**Calculated volume per atom, shear modulus and elastic constant C44 of crystals that contain aluminium**

For 7 crystals that contain aluminium, the table gives volume per atom, shear modulus and elastic constant C44 as calculated with SevenNet-l3i5 in SevenNet. Unlike the other columns, the mean atomic mass comes from the formula alone.

```
crystal           structure  volume per atom (Å³)  shear modulus (GPa)  C44 (GPa)  mean atomic mass (u)
ScAl3            Cu3Au type                 17.44                35.26      30.44                  31.5
TiAlPtW                P4mm                 15.43                61.50      91.28                 113.4
TiAlRu2             Heusler                 14.16                48.05      39.13                  69.2
LaAlPbO4               I4mm                 13.34                46.87      30.50                  62.4
ZrAl2PbO6             P-3m1                 12.64                49.10      78.14                  44.8
ZrHfAlN3               P3m1                 10.91               104.36     104.75                  56.5
AlCoO3     cubic perovskite                  9.52                47.82      42.17                  26.8
```

As a rule, where the elastic constant C44 is higher, the shear modulus is higher too. Exceptions exist. For AlCoO3, the elastic constant C44 is 42.17 GPa and the shear modulus 47.82 GPa, for TiAlRu2 they are 39.13 GPa and 48.05 GPa, so the elastic constant C44 of AlCoO3 is higher while its shear modulus is lower. Of all entries, ZrHfAlN3 has the highest elastic constant C44 (104.75 GPa) and ScAl3 the lowest (30.44 GPa).